The table lists distance to the site's neighbours and density of states near the Fermi level for 11 point defects in crystals that contain titanium. I calculated every value with LDA, running the unnamed code.

```
crystal    crystal structure                      defect  mean distance to neighbours (Å)  DOS within 0.4 eV of the Fermi level (states/eV per atom)
TiTe2                      –             8.33% Sb, sheet                            2.930                                                      0.486
TiMo3C2N2              P-3m1                     12.5% P                            2.285                                                      0.353
Ti5WC6                  C2/m  Cl-doped, cell of 36 atoms                            2.378                                                      0.270
Ti4VCrC4                C2/m   S-doped, cell of 30 atoms                            2.230                                                      0.609
Ti2Ag                 I4/mmm  In-doped, cell of 27 atoms                            2.886                                                      0.830
Zr3HfTiN5                R3m  Pb-doped, cell of 40 atoms                            2.412                                                      0.315
TiAlCu2              Heusler  Hf-doped, cell of 32 atoms                            2.622                                                      0.439
Ti3IrSi4                  Pm  Ag-doped, cell of 32 atoms                            2.621                                                      0.553
Ti6C5N                  C2/m  As-doped, cell of 36 atoms                            2.319                                                      0.232
Ti5Al2C3                R-3m                    16.7% In                            2.965                                                      0.347
Sr2TiRuO6             P4/mmm  Ba-doped, cell of 40 atoms                            2.767                                                      0.347
```

- Between the density of states near the Fermi level and the distance to the site's neighbours there is no clear connection in these results.
- Averaged over the 3 crystals that contain nitrogen, the density of states near the Fermi level comes to 0.300 states/eV per atom. For the rest it is 0.485 states/eV per atom.
- Looking at density of states near the Fermi level, In-doped Ti2Ag comes out highest at 0.830 states/eV per atom and As-doped Ti6C5N lowest at 0.232 states/eV per atom.
- For TiMo3C2N2 with 12.5% P and Ti5Al2C3 with 16.7% In, a similar density of states near the Fermi level (0.353 states/eV per atom, 0.347 states/eV per atom) goes with a clearly different distance to the site's neighbours (2.285 Å, 2.965 Å).